Calculated density, bulk modulus, Poisson's ratio and longitudinal speed of sound of crystals that contain oxygen

Below are the density, bulk modulus, Poisson's ratio and longitudinal speed of sound of 10 crystals that contain oxygen. These were computed, not measured. We used MACE-MPA-0+D3(BJ) as run in MACE 0.3.16.

| crystal | density (g/cm³) | bulk modulus (GPa) | Poisson's ratio | longitudinal speed of sound (km/s) |
|---|---|---|---|---|
| MgZnSiO4 (I2_12_12_1) | 3.752 | 104.23 | 0.34 | 6.430 |
| ZrSi3O8 (P2/m) | 4.626 | 270.98 | 0.25 | 10.262 |
| Sn4S7O (P1) | 4.816 | 72.34 | 0.38 | 4.490 |
| Sc2CdSnO6 (P-3m1) | 5.240 | 91.48 | 0.39 | 4.807 |
| In2SiGeO7 (Cm) | 5.254 | 126.86 | 0.32 | 6.100 |
| Te3SeO12 (P-1) | 5.849 | 119.83 | 0.21 | 6.353 |
| AlGaIn2O6 (P-3m1) | 6.140 | 175.49 | 0.30 | 6.758 |
| SrSnO3 (cubic perovskite) | 6.203 | 147.72 | 0.25 | 6.554 |
| BaSrHfTiO6 (Pmmm) | 6.804 | 172.10 | 0.25 | 6.733 |
| LiCuAg6O4 (C2) | 7.684 | 91.22 | 0.40 | 3.920 |

The longitudinal speed of sound ranged from 3.920 km/s for LiCuAg6O4 to 10.262 km/s for ZrSi3O8. We saw a tendency in the table. Where the bulk modulus was higher, the longitudinal speed of sound was mostly higher too. An exception appeared with In2SiGeO7. Its bulk modulus of 126.86 GPa exceeded the 104.23 GPa of MgZnSiO4. Its longitudinal speed of sound of 6.100 km/s was nonetheless lower than that of MgZnSiO4, which was 6.430 km/s.